Values: maximum atomic spin moments of 10 crystals that contain strontium, obtained from r2SCAN calculations run in VASP. Before these calculations, the structures were relaxed using PBE+U. Unlike the other columns, the mean atomic mass is fixed by the formula.

```
crystal	mean atomic mass (u)	max. spin moment of an atom (μB)
Sr4TaCrO8 (Cmmm)	51	2.79
SrLuFe2O5 (Pmma)	50	3.91
Sr3InCoO6 (R-3c)	48	0.00
Sr3Fe2WO9 (P6_3/mmc)	47	4.06
Sr2YV3O9 (P1)	37	1.64
Sr2MnCr3O8 (P2_1)	37	4.41
Sr2CaCr2O7 (Cmcm)	36	1.99
SrMn2O5 (C2)	35	3.00
Sr4Mg3FeF16 (Cm)	33	3.70
Sr2Ti4Cr2O13 (C2/m)	32	2.81
```

No clear link between maximum atomic spin moment and mean atomic mass appears in these values. Sr4TaCrO8 and Sr2Ti4Cr2O13 have nearly the same maximum atomic spin moment (2.79 μB, 2.81 μB) but clearly different mean atomic masses (51 u, 32 u).